### Table of distance to the site's neighbours and change in volume per atom: point defects in crystals that contain hafnium

I computed the distance to the site's neighbours and change in volume per atom for 10 point defects in crystals that contain hafnium with PBE+D3(BJ), using VASP 6.6.1, and collect the results in the following table.

| crystal | crystal structure | defect | mean distance to neighbours (Å) | change in volume (%) |
|---|---|---|---|---|
| HfSnS4 | C2/m | 16.7% Al | 2.453 | −2.68 |
| ZrHfNbS6 | Cm | 16.7% P | 2.522 | −0.39 |
| Hf4Te5Se3 | P3m1 | 16.7% P | 2.558 | −2.01 |
| ZrHf2Se3S3 | P3m1 | 12.5% Nb | 2.567 | −1.06 |
| HfSe2 | CdI2 type | Ta-doped, cell of 27 atoms | 2.610 | −2.01 |
| Hf3TeSe3S2 | P3m1 | As-doped, cell of 36 atoms | 2.658 | −0.60 |
| ZrHfSnSe6 | P3m1 | As-doped, cell of 36 atoms | 2.662 | −1.24 |
| HfS3 | P2_1/m | 4.17% I, +1.5% biaxial strain in the (001) plane | 2.725 | 1.09 |
| HfTiSe4 | P-3m1 | Bi-doped, cell of 24 atoms | 2.930 | 1.61 |
| HfMoS4 | P-6m2 | 25% Bi | 2.986 | 8.51 |

Crystals with a larger distance to the site's neighbours mostly have a larger change in volume per atom as well. I note an exception in Ta-doped HfSe2 and ZrHfNbS6 with 16.7% P: Ta-doped HfSe2 has the larger distance to the site's neighbours (2.610 Å, against 2.522 Å for ZrHfNbS6 with 16.7% P), while its change in volume per atom of −2.01 % is smaller than the −0.39 % of ZrHfNbS6 with 16.7% P. In this table HfMoS4 with 25% Bi has the largest change in volume per atom, 8.51 %, and HfSnS4 with 16.7% Al the smallest, −2.68 %.